## Calculated surface energy and mean nearest-neighbour distance across films with (111) faces

For 20 films with (111) faces, we calculated surface energy and mean nearest-neighbour distance with MACE-MPA-0 as implemented in MACE 0.3.16, and the results are collected below.

```json
[
  {"crystal": "CoSi2(111)", "crystal structure": "fluorite", "film": "18.6 Å", "surface energy (J/m²)": 1.51, "mean nearest-neighbour distance (Å)": 2.310},
  {"crystal": "Fe(111)", "crystal structure": "fcc", "film": "17.7 Å", "surface energy (J/m²)": 2.41, "mean nearest-neighbour distance (Å)": 2.442},
  {"crystal": "Ni3Pd(111)", "crystal structure": "Cu3Au type", "film": "8.4 Å", "surface energy (J/m²)": 1.88, "mean nearest-neighbour distance (Å)": 2.509},
  {"crystal": "Ag(111)", "crystal structure": "fcc", "film": "12.0 Å", "surface energy (J/m²)": 0.70, "mean nearest-neighbour distance (Å)": 2.937},
  {"crystal": "FePd3(111)", "crystal structure": "Cu3Au type", "film": "8.8 Å", "surface energy (J/m²)": 1.41, "mean nearest-neighbour distance (Å)": 2.693},
  {"crystal": "Ni3Pt(111)", "crystal structure": "Cu3Au type", "film": "4.2 Å", "surface energy (J/m²)": 1.66, "mean nearest-neighbour distance (Å)": 2.516},
  {"crystal": "AuPt3(111)", "crystal structure": "Cu3Au type", "film": "9.3 Å", "surface energy (J/m²)": 1.28, "mean nearest-neighbour distance (Å)": 2.799},
  {"crystal": "CeSn3(111)", "crystal structure": "Cu3Au type", "film": "8.2 Å", "surface energy (J/m²)": 0.67, "mean nearest-neighbour distance (Å)": 3.198},
  {"crystal": "Cs2TeI6(111)", "crystal structure": "Fm-3m", "film": "6.7 Å", "surface energy (J/m²)": 0.04, "mean nearest-neighbour distance (Å)": 3.225},
  {"crystal": "Ru(111)", "crystal structure": "fcc", "film": "4.3 Å", "surface energy (J/m²)": 2.15, "mean nearest-neighbour distance (Å)": 2.580},
  {"crystal": "NbCo3(111)", "crystal structure": "Cu3Au type", "film": "6.2 Å", "surface energy (J/m²)": 2.27, "mean nearest-neighbour distance (Å)": 2.537},
  {"crystal": "Ti2Ni(111)", "crystal structure": "antifluorite", "film": "13.5 Å", "surface energy (J/m²)": 1.39, "mean nearest-neighbour distance (Å)": 2.497},
  {"crystal": "Co(111)", "crystal structure": "Fd-3m", "film": "9.4 Å", "surface energy (J/m²)": 2.45, "mean nearest-neighbour distance (Å)": 2.367},
  {"crystal": "LuGa3(111)", "crystal structure": "Cu3Au type", "film": "9.6 Å", "surface energy (J/m²)": 0.89, "mean nearest-neighbour distance (Å)": 2.883},
  {"crystal": "Al2Au(111)", "crystal structure": "antifluorite", "film": "17.3 Å", "surface energy (J/m²)": 0.90, "mean nearest-neighbour distance (Å)": 2.599},
  {"crystal": "PdPt3(111)", "crystal structure": "Cu3Au type", "film": "11.4 Å", "surface energy (J/m²)": 1.63, "mean nearest-neighbour distance (Å)": 2.792},
  {"crystal": "Cu(111)", "crystal structure": "fcc", "film": "16.8 Å", "surface energy (J/m²)": 1.23, "mean nearest-neighbour distance (Å)": 2.565},
  {"crystal": "TaCo3(111)", "crystal structure": "Cu3Au type", "film": "4.1 Å", "surface energy (J/m²)": 2.52, "mean nearest-neighbour distance (Å)": 2.478},
  {"crystal": "TiNi3(111)", "crystal structure": "Cu3Au type", "film": "8.2 Å", "surface energy (J/m²)": 1.94, "mean nearest-neighbour distance (Å)": 2.494},
  {"crystal": "Ni(111)", "crystal structure": "fcc", "film": "22.3 Å", "surface energy (J/m²)": 2.61, "mean nearest-neighbour distance (Å)": 2.490}
]
```

Of all entries, Ni(111) has the highest surface energy, at 2.61 J/m², and Cs2TeI6(111) the lowest, at 0.04 J/m². The mean nearest-neighbour distance and the surface energy tend to move in opposite directions: where the mean nearest-neighbour distance is larger, the surface energy is mostly lower. Look at NbCo3(111) and CoSi2(111) to see that the rule is not strict: NbCo3(111) has a larger mean nearest-neighbour distance (2.537 Å against 2.310 Å), but a higher surface energy (2.27 J/m² against 1.51 J/m²). Ti2Ni(111) and Ni(111) have nearly the same mean nearest-neighbour distance (2.497 Å and 2.490 Å), but clearly different surface energies: 1.39 J/m² against 2.61 J/m². If we split the table, the 4 crystals that contain cobalt average 2.19 J/m² in surface energy, the remaining ones 1.42 J/m².